### The maximum atomic spin moment, maximum gap near the Fermi level and defect formation energy of gallium vacancies, as calculated

For 9 gallium vacancies, the maximum atomic spin moment, maximum gap near the Fermi level and defect formation energy were calculated with PBE, using Quantum ESPRESSO 7.5, and are collected in the following table.

```
crystal     crystal structure                                      defect  max. spin moment of an atom (μB)  max. gap near the Fermi level (eV)  defect formation energy (eV)
Ga3InN4                    Pm  Ga vacancy (site 3 of 3), cell of 31 atoms                              0.46                                 0.7                         6.746
Ga3InP4                   R3m  Ga vacancy (site 3 of 3), cell of 31 atoms                              0.23                                 0.7                         4.042
Ga3AlN4                    Cm  Ga vacancy (site 3 of 6), cell of 31 atoms                              0.51                                 0.8                         6.837
Al2GaInN4                  Pm                Ga vacancy, cell of 31 atoms                              0.47                                 1.1                         6.943
AlGa2N3                P6_3mc  Ga vacancy (site 2 of 2), cell of 35 atoms                              0.54                                 1.5                         6.969
Ga2CdS4                   I-4  Ga vacancy (site 2 of 2), cell of 34 atoms                              0.36                                 1.6                         5.490
Ga2O3                    C2/m  Ga vacancy (4-fold site), cell of 29 atoms                              0.66                                 1.7                         8.983
Mg2AlGa3O8                 Cm  Ga vacancy (4-fold site), cell of 27 atoms                              0.50                                 2.6                         8.475
ScAlGa2O6                  Cm  Ga vacancy (site 2 of 2), cell of 29 atoms                              0.52                                 2.6                         8.474
```

The maximum atomic spin moment and the defect formation energy broadly rise together: the crystals with a larger maximum atomic spin moment mostly have a higher defect formation energy. An exception is seen with the Ga vacancy in AlGa2N3 and the Ga vacancy in Mg2AlGa3O8: the Ga vacancy in AlGa2N3 has the larger maximum atomic spin moment (0.54 μB against 0.50 μB), yet its defect formation energy (6.969 eV) is lower than that of the Ga vacancy in Mg2AlGa3O8 (8.475 eV). Of all crystals listed, the Ga vacancy in Ga2O3 has the highest defect formation energy, at 8.983 eV, and the Ga vacancy in Ga3InP4 the lowest, at 4.042 eV. Averaged over the 3 crystals that contain oxygen, the defect formation energy comes to 8.644 eV. The other crystals give a mean of 6.171 eV.

Only neutral defects were considered, and their energies were obtained for atoms exchanged with the pure elements.